# C-axis product of resistivity and mean free path, basal-plane Drude plasma energy and Fermi velocity of crystals that contain silver

Below are the c-axis product of resistivity and mean free path, basal-plane Drude plasma energy and Fermi velocity of 9 crystals that contain silver. Each value comes from a PBE calculation carried out in VASP 6.6.1.

| crystal | structure | c-axis product of resistivity and mean free path (×10⁻¹⁶ Ω m²) | basal-plane Drude plasma energy (eV) | mean Fermi velocity (×10⁵ m/s) |
|---|---|---|---|---|
| Co2AgIr | P4/mmm | 6.43 | 6.039 | 3.19 |
| Ga2Ag | R-3m | 9.83 | 9.047 | 11.10 |
| CdAg2Au | P3m1 | 10.98 | 7.838 | 11.01 |
| AlNiAgPt | P4mm | 12.41 | 5.073 | 5.23 |
| Ag2AuSn | P3m1 | 12.74 | 8.531 | 10.76 |
| Co2AgRu | P3m1 | 16.86 | 5.879 | 3.07 |
| Ti2AlAg | P4/mmm | 16.86 | 4.595 | 2.70 |
| YAg2 | I4/mmm | 17.64 | 4.588 | 5.56 |
| TiCoNiAg | P4mm | 34.13 | 2.401 | 2.58 |

Crystals with a larger c-axis product of resistivity and mean free path tend to have a lower basal-plane Drude plasma energy. Not every pair fits, however. Compared with Co2AgIr, Ag2AuSn has the larger c-axis product of resistivity and mean free path, 12.74 ×10⁻¹⁶ Ω m² against 6.43 ×10⁻¹⁶ Ω m², and still its basal-plane Drude plasma energy of 8.531 eV is higher than the 6.039 eV of Co2AgIr. Among these crystals, Co2AgIr has the smallest c-axis product of resistivity and mean free path, 6.43 ×10⁻¹⁶ Ω m², and TiCoNiAg the largest, 34.13 ×10⁻¹⁶ Ω m².